Calculated mean nearest-neighbour distance and band gap for crystals of space group Pa-3 that contain oxygen

Table of mean nearest-neighbour distance and band gap, calculated with PBE in Quantum ESPRESSO 7.5, covering 7 crystals of space group Pa-3 that contain oxygen. Measured band gaps are usually larger than those from PBE.

```json
[
  {"crystal": "AlHO2", "mean nearest-neighbour distance (Å)": 1.39, "band gap (eV)": 5.165},
  {"crystal": "HfS2O6", "mean nearest-neighbour distance (Å)": 1.61, "band gap (eV)": 4.102},
  {"crystal": "MgO2", "mean nearest-neighbour distance (Å)": 1.71, "band gap (eV)": 3.800},
  {"crystal": "ZrS2O6", "mean nearest-neighbour distance (Å)": 1.61, "band gap (eV)": 3.457},
  {"crystal": "SnS2O6", "mean nearest-neighbour distance (Å)": 1.62, "band gap (eV)": 1.944},
  {"crystal": "TiO2", "mean nearest-neighbour distance (Å)": 2.00, "band gap (eV)": 1.449},
  {"crystal": "GeO2", "mean nearest-neighbour distance (Å)": 1.95, "band gap (eV)": 0.797}
]
```

Of all entries, AlHO2 shows the largest band gap (5.165 eV) and GeO2 the smallest (0.797 eV). Where the band gap is larger, the mean nearest-neighbour distance tends to be smaller. MgO2 goes against this: its band gap is larger than that of ZrS2O6 (3.800 eV against 3.457 eV), yet its mean nearest-neighbour distance of 1.71 Å is larger than the 1.61 Å of ZrS2O6.